**Density, minimum direct gap and transverse speed of sound computed for crystals of space group Amm2**

For 12 crystals of space group Amm2 I have put together the density, minimum direct gap and transverse speed of sound below. None of these numbers are measured. They come from PBEsol calculations run in the unnamed code.

| crystal | density (g/cm³) | minimum direct gap (eV) | transverse speed of sound (km/s) |
|---|---|---|---|
| Sr2NbBiO6 | 4.2 | 3.4 | 1.6 |
| MgZnCd2Te4 | 5.3 | 1.0 | 1.7 |
| MgZnCd2Se4 | 5.0 | 1.0 | 1.9 |
| ZrGePb2O6 | 8.3 | 2.4 | 2.2 |
| In4AsP3 | 5.0 | 0.3 | 2.5 |
| Al4Sb3As | 4.1 | 0.5 | 2.7 |
| Al2Ga2SbAs3 | 4.6 | 0.3 | 2.8 |
| Al2In2SbP3 | 4.2 | 0.5 | 2.8 |
| Ga4As3P | 5.0 | 0.7 | 3.0 |
| Al2Ga2SbP3 | 3.8 | 0.2 | 3.3 |
| Ga4AsP3 | 4.5 | 1.3 | 3.4 |
| Al4SiSnO10 | 4.2 | 3.7 | 4.8 |

The minimum direct gap ranges from 0.2 eV for Al2Ga2SbP3 up to 3.7 eV for Al4SiSnO10. In this table the density and the minimum direct gap show no clear relation to each other. The 3 crystals that contain oxygen have a mean minimum direct gap of 3.2 eV, the others one of 0.6 eV.

Whether all of these crystals can be made is not something these calculations show. Some of them exist only on paper.